**Crystals that contain boron: Young's modulus, volume per atom, formation energy and bulk modulus**

The table lists the Young's modulus, volume per atom, formation energy and bulk modulus of 8 crystals that contain boron, calculated with MACE-MPA-0 in MACE.

```
crystal      structure  Young's modulus (GPa)  volume per atom (Å³)  formation energy (eV/atom)  bulk modulus (GPa)
Ga2B2Sb3P          R3m                  79.66                  21.5                      0.1310               70.54
VMoB4             Pmmm                 556.60                   8.3                     -0.5233              329.77
GaB2AsN4            Pm                 187.99                   9.2                     -0.1152              181.00
AlIn2B3N6           Cm                 122.15                  11.2                     -0.4827              137.03
GaFe2B2           Cmmm                 256.81                   9.0                     -0.2631              180.41
BP         zinc blende                 234.72                  11.6                     -0.4149              149.44
FeNi3B4             Pm                 293.53                   7.9                     -0.2586              246.59
VCrB4             Pmma                 490.75                   7.7                     -0.5535              279.62
```

The highest Young's modulus in the table belongs to VMoB4, at 556.60 GPa, and the lowest Young's modulus to Ga2B2Sb3P, at 79.66 GPa. Crystals with a higher Young's modulus tend to have a higher bulk modulus as well. A departure from this pattern appears for GaFe2B2 and GaB2AsN4. The Young's modulus is higher for GaFe2B2 (256.81 GPa) than for GaB2AsN4 (187.99 GPa), yet the bulk modulus is lower for GaFe2B2 (180.41 GPa) than for GaB2AsN4 (181.00 GPa). The mean Young's modulus is 174.82 GPa among the 3 crystals that contain gallium and 339.55 GPa among the others.